Calculated distance to the site's neighbours and change in volume per atom of tin-doped crystals

Calculated distance to the site's neighbours and change in volume per atom are given below for 6 tin-doped crystals. All values were obtained with optB88-vdW using CP2K.

| crystal | crystal structure | defect | mean distance to neighbours (Å) | change in volume (%) |
|---|---|---|---|---|
| GeSb2Se4 | R3m | Sn-doped, cell of 28 atoms | 3.00 | −0.5 |
| SiGe2 | C2/m | Sn-doped, cell of 24 atoms | 2.59 | 2.1 |
| LiGa2CuSe4 | I-4 | Sn-doped, cell of 32 atoms | 2.75 | 2.7 |
| Si5Ge | C2/m | Sn-doped, cell of 24 atoms | 2.55 | 2.1 |
| BaMg2Ge2 | I4/mmm | Sn-doped, cell of 25 atoms | 2.92 | 1.4 |
| InSe | R3m | Sn-doped, cell of 28 atoms | 2.82 | 0.5 |

Where the change in volume per atom is larger, the distance to the site's neighbours is usually smaller, although the relation is not strict. Compare Sn-doped LiGa2CuSe4 and Sn-doped Si5Ge: the change in volume per atom is larger for Sn-doped LiGa2CuSe4 (2.7 % as opposed to 2.1 %), yet the distance to the site's neighbours of Sn-doped LiGa2CuSe4 is larger, at 2.75 Å against 2.55 Å. The change in volume per atom is largest for Sn-doped LiGa2CuSe4, at 2.7 %, and smallest for Sn-doped GeSb2Se4, at −0.5 %.